The table below gives the mean nearest-neighbour distance and maximum zone-centre phonon frequency without LO shift of 10 crystals of space group P4mm. All values were calculated with PBE in VASP.

| crystal | mean nearest-neighbour distance (Å) | max. phonon at Γ, no LO shift (cm⁻¹) |
|---|---|---|
| CsTlBrCl | 3.218 | 110 |
| InTlBrCl | 3.275 | 126 |
| TiCoAuMo | 2.625 | 262 |
| HfAlCu2 | 2.614 | 281 |
| Ca2Li2SbAs | 2.713 | 347 |
| TiAlCoNi | 2.529 | 368 |
| CaTiO3 | 1.962 | 716 |
| Sr2TiSnO6 | 2.107 | 764 |
| Ca2ZrTiO6 | 2.004 | 793 |
| WMoO6 | 1.822 | 985 |

As a rule, the maximum zone-centre phonon frequency without LO shift is lower where the mean nearest-neighbour distance is larger, though the rule is not strict. The tendency does not hold for InTlBrCl and CsTlBrCl. With 3.275 Å against 3.218 Å, InTlBrCl has the larger mean nearest-neighbour distance, but with 126 cm⁻¹ against 110 cm⁻¹, its maximum zone-centre phonon frequency without LO shift is higher. The largest mean nearest-neighbour distance in the table belongs to InTlBrCl, at 3.275 Å. The smallest belongs to WMoO6, at 1.822 Å.